# Table of mean nearest-neighbour distance and density of states near the Fermi level for crystals of two elements

Calculations with OFR2 in VASP supplied the mean nearest-neighbour distance and density of states near the Fermi level of the 10 crystals of two elements shown in the table. The column for mean atomic mass reflects only the formula of each crystal, not any calculated property.

| crystal | mean nearest-neighbour distance (Å) | mean atomic mass (u) | DOS within 0.2 eV of the Fermi level (states/eV per atom) |
|---|---|---|---|
| AuSn (R-3m) | 2.8295 | 157.84 | 0.4 |
| Pt3Ru (Cu3Au type) | 2.7481 | 171.58 | 1.5 |
| InFe (P6/mmm) | 2.6446 | 85.33 | 0.5 |
| BeTe (NiAs type) | 2.6723 | 68.31 | 0.2 |
| Ni3Ru (Cu3Au type) | 2.5092 | 69.29 | 1.8 |
| VRu3 (Cu3Au type) | 2.6629 | 88.54 | 1.2 |
| HfTe (NiAs type) | 2.8807 | 153.05 | 0.3 |
| V3Pd (Pm-3n) | 2.4507 | 64.81 | 1.6 |
| Mo3Si (Pm-3n) | 2.5078 | 78.98 | 0.5 |
| Pd3Ru (Cu3Au type) | 2.7231 | 105.08 | 1.5 |

- Among the crystals listed, HfTe has the largest mean nearest-neighbour distance, at 2.8807 Å, and V3Pd the smallest mean nearest-neighbour distance, at 2.4507 Å.
- Crystals with a higher mean atomic mass generally have a larger mean nearest-neighbour distance as well.
- One departure from the trend concerns Pt3Ru and HfTe. The mean atomic mass is 171.58 u for Pt3Ru and 153.05 u for HfTe, while the mean nearest-neighbour distance is 2.7481 Å and 2.8807 Å respectively, so the mean nearest-neighbour distance of Pt3Ru is smaller.
- Likewise, InFe and BeTe do not follow the pattern. With 85.33 u, InFe has the higher mean atomic mass of the two, compared with 68.31 u for BeTe, yet the mean nearest-neighbour distance of InFe (2.6446 Å) is smaller than that of BeTe (2.6723 Å).
- Along the series Ni3Ru 2.5092 Å, Pd3Ru 2.7231 Å, Pt3Ru 2.7481 Å, in which a single element descends one group, each step gives a higher value of the mean nearest-neighbour distance.